**Crystals of space group Fm-3m: density, maximum atomic spin moment and mean nearest-neighbour distance**

This log entry collects the density, maximum atomic spin moment and mean nearest-neighbour distance of 10 crystals of space group Fm-3m, calculated at the r2SCAN level in the unnamed code. Unlike the other columns, the mean atomic mass was not obtained from the calculations. It follows from the formula.

```
crystal	density (g/cm³)	mean atomic mass (u)	max. spin moment of an atom (μB)	mean nearest-neighbour distance (Å)
Ba2NbFeO6	6.5	52	4.0	2.1806
K2TaRuO6	6.2	46	1.6	2.1233
Ba2AlRuO6	6.7	50	1.7	2.1314
K3MoI6	3.6	97	2.3	3.1570
Ca2AlRuO6	4.7	30	1.7	2.0337
TaFePb2O6	9.7	75	4.0	2.1562
Fe7Ni	7.8	56	2.9	2.5627
Sr2ScRuO6	5.4	42	1.8	2.1260
BaCaRu2O6	6.4	48	1.2	2.1423
KBaTi2O6	4.9	37	0.2	2.1460
```

Set side by side, maximum atomic spin moment and mean atomic mass mostly move in the same direction, a larger maximum atomic spin moment going with a higher mean atomic mass. Not every pair follows the tendency. The maximum atomic spin moment of Ba2NbFeO6 is larger than that of K3MoI6 (4.0 μB versus 2.3 μB), while its mean atomic mass of 52 u is lower than the 97 u of K3MoI6. Also off the trend are Ca2AlRuO6 and BaCaRu2O6. The maximum atomic spin moment of Ca2AlRuO6 is larger (1.7 μB against 1.2 μB), while its mean atomic mass is lower than that of BaCaRu2O6 (30 u against 48 u). Among the 3 crystals that contain iron, the mean maximum atomic spin moment comes to 3.6 μB, while the others have a mean of 1.5 μB.